### Calculated density and mean nearest-neighbour distance: crystals of space group Cmcm

Calculations with LAK in VASP gave density and mean nearest-neighbour distance for 7 crystals of space group Cmcm. The table collects the results.

| crystal | density (g/cm³) | mean nearest-neighbour distance (Å) |
|---|---|---|
| ThAu | 12.95 | 3.10 |
| WSiGe | 10.94 | 2.63 |
| CaIrO3 | 7.93 | 2.10 |
| SrCaTi2O6 | 4.47 | 2.08 |
| Li4GeO4 | 3.11 | 1.86 |
| Li4SiO4 | 2.45 | 1.78 |
| BiPO4 | 6.19 | 1.68 |

Where the density is higher, the mean nearest-neighbour distance is usually larger too. One exception is BiPO4. Its density of 6.19 g/cm³ exceeds the 3.11 g/cm³ of Li4GeO4. Its mean nearest-neighbour distance, 1.68 Å, is nevertheless smaller than the 1.86 Å of Li4GeO4. The mean nearest-neighbour distance is largest for ThAu (3.10 Å). It is smallest for BiPO4 (1.68 Å).